We look at 8 point defects in crystals that contain germanium in this table. The defect formation energy and maximum shift of a host atom were calculated with PET-OMat-S, using UPET 0.3.1.

| crystal | crystal structure | defect | defect formation energy (eV) | max. shift of a host atom (Å) |
|---|---|---|---|---|
| GeBiSbTe4 | – | Te vacancy (next to 3 Bi and 3 Ge), sheet, cell of 27 atoms | 1.887 | 0.39 |
| SiGe | Pmma | Ge vacancy, cell of 31 atoms | 3.005 | 0.43 |
| GeSb2Se4 | R-3m | Ge-on-Se antisite (next to 3 Ge and 3 Se), cell of 28 atoms | 0.090 | 0.47 |
| Zr2HfGeS8 | P-42m | S vacancy (3-fold site), cell of 23 atoms | 1.461 | 1.10 |
| Si14GeSn | Amm2 | Si vacancy (site 1 of 7), cell of 31 atoms | 2.483 | 1.14 |
| Si7Ge4C3 | R3m | C vacancy (site 2 of 3), cell of 41 atoms | −1.016 | 1.26 |
| Si5Ge5SnC | Pm | Cu interstitial, cell of 25 atoms | 0.285 | 1.28 |
| Si3Ge2C | P3m1 | C vacancy (4-fold site), cell of 35 atoms | −1.970 | 1.70 |

The defect formation energy spans a range from −1.970 eV for the C vacancy in Si3Ge2C to 3.005 eV for the Ge vacancy in SiGe. In most cases a higher defect formation energy goes with a smaller maximum shift of a host atom.

The tendency does not always hold. For the Si vacancy in Si14GeSn the defect formation energy is 2.483 eV, for the Ge-on-Se antisite in GeSb2Se4 it is 0.090 eV. The maximum shift of a host atom of the Si vacancy in Si14GeSn is 1.14 Å, which is larger than the 0.47 Å of the Ge-on-Se antisite in GeSb2Se4. The 3 crystals that contain carbon have a mean defect formation energy of −0.900 eV. For the others the mean is 1.785 eV. The defect energies are for neutral defects, with atoms exchanged with the pure elements.